# Crystals of space group Cm: volume per atom, band gap and lattice parameter c

We calculated the volume per atom, band gap and lattice parameter c of 6 crystals of space group Cm with TM, using VASP. The table collects the results. The mean atomic mass is not a calculated result. It follows from the formula.

| crystal | volume per atom (Å³) | band gap (eV) | mean atomic mass (u) | c (Å) |
|---|---|---|---|---|
| Ta3NbO10 | 13.944 | 2.0 | 56.84 | 6.820 |
| Al2Se2S | 23.187 | 1.4 | 48.79 | 5.463 |
| Ag2HgSnSe2S2 | 25.907 | 0.0 | 94.64 | 8.295 |
| In2Se2S | 27.598 | 0.4 | 83.93 | 5.689 |
| CaMg3Se4 | 27.902 | 2.7 | 53.61 | 7.626 |
| Al2GaCd3Bi3Te3 | 32.873 | 0.0 | 122.55 | 7.917 |

The lattice parameter c ranges from 5.463 Å for Al2Se2S up to 8.295 Å for Ag2HgSnSe2S2. Crystals with a higher mean atomic mass mostly have a larger lattice parameter c too. In2Se2S and CaMg3Se4 go against this. In2Se2S has the higher mean atomic mass, 83.93 u to 53.61 u, while its lattice parameter c of 5.689 Å is smaller than the 7.626 Å of CaMg3Se4.